Calculated band gaps for crystals of space group P1 that contain oxygen

The rows hold 10 crystals of space group P1 that contain oxygen. Their band gaps are calculated values, obtained with RPBE in GPAW. Before these calculations, each structure was relaxed with PBEsol. Mean atomic mass comes from the formula alone, not from the calculations. These calculations do not show whether all of these crystals can be made. Some exist only on paper.

| crystal | mean atomic mass (u) | band gap (eV) |
|---|---|---|
| Mg2WMoH4O10 | 27 | 4.140 |
| BaPb2As2O8 | 64 | 3.345 |
| Si2As3PO14 | 27 | 2.697 |
| Zr3HfO8 | 48 | 3.575 |
| ScInSiGeO7 | 34 | 3.572 |
| ScInSiSnO7 | 38 | 3.066 |
| ZrHf3O8 | 63 | 3.794 |
| Ba2PbAs2O8 | 58 | 3.640 |
| Si2GeSnO8 | 31 | 3.412 |
| SiGe2SnO8 | 35 | 3.534 |

At the top for band gap stands Mg2WMoH4O10, with 4.140 eV. At the bottom stands Si2As3PO14, with 2.697 eV. Here the band gap of a crystal does not help to predict its mean atomic mass.